Densities of states near the Fermi level, calculated for crystals of space group P-6m2

The table lists the densities of states near the Fermi level of 13 crystals of space group P-6m2, calculated with LDA in CP2K 2026.2. The geometries used were relaxed with PBE in advance. The mean atomic mass column follows directly from each formula and was not calculated.

```
crystal      mean atomic mass (u)  DOS within 0.2 eV of the Fermi level (states/eV per atom)
TiCo4Ge                      59.4                                                       1.11
Fe2TeSe                      79.6                                                       1.06
Co2NiSiGe                    55.5                                                       0.90
Cr2SbP                       64.2                                                       0.79
Sc2Ni2Br3N3                  48.9                                                       0.75
Cr2AsP                       52.5                                                       0.67
Cr2GeP                       51.9                                                       0.66
Cr2BiP                       86.0                                                       0.51
VMoN2                        43.7                                                       0.48
TiMoN2                       43.0                                                       0.47
Sc4AlGeC2                    37.9                                                       0.47
Ti4AlInP2                    49.4                                                       0.45
Mg6AlSn                      36.4                                                       0.35
```

As a tendency, a higher density of states near the Fermi level goes with a higher mean atomic mass. Compare Co2NiSiGe with Cr2BiP: the density of states near the Fermi level is 0.90 states/eV per atom against 0.51 states/eV per atom, so higher for Co2NiSiGe, while the mean atomic mass of Co2NiSiGe is lower, 55.5 u against 86.0 u. TiCo4Ge has the highest density of states near the Fermi level (1.11 states/eV per atom), while Mg6AlSn has the lowest density of states near the Fermi level (0.35 states/eV per atom).